Worked example: density of states near the Fermi level and work function of films with (100) faces

Here we look at 7 films with (100) faces. For each one, the density of states near the Fermi level and work function were calculated with RPBE, using PySCF 2.15.1. Before these calculations, the crystal structures were relaxed with a different method, PBE.

```
crystal       crystal structure   film  DOS within 0.2 eV of the Fermi level (states/eV per atom)  work function (eV)
Ag3Sn(100)                 Pmmn  7.3 Å                                                       0.32                4.23
Au3Bi(100)                 Pmmn  9.3 Å                                                       0.36                4.51
LaIrSi3(100)               I4mm  6.4 Å                                                       0.37                3.98
WSiGe(100)                 I4mm  8.2 Å                                                       0.55                4.71
PdBi2(100)               I4/mmm  5.0 Å                                                       0.56                3.94
PtSi(100)                  Pnma  5.7 Å                                                       0.64                5.08
TaAl3(100)               I4/mmm  3.9 Å                                                       1.01                4.19
```

If you compare the work function with the density of states near the Fermi level, you will not find any clear pattern here. The density of states near the Fermi level ranges from 0.32 states/eV per atom for Ag3Sn(100) up to 1.01 states/eV per atom for TaAl3(100). The work function of Ag3Sn(100) is 4.23 eV, very close to the 4.19 eV of TaAl3(100). Their density of states near the Fermi level, on the other hand, is quite different, at 0.32 states/eV per atom and 1.01 states/eV per atom.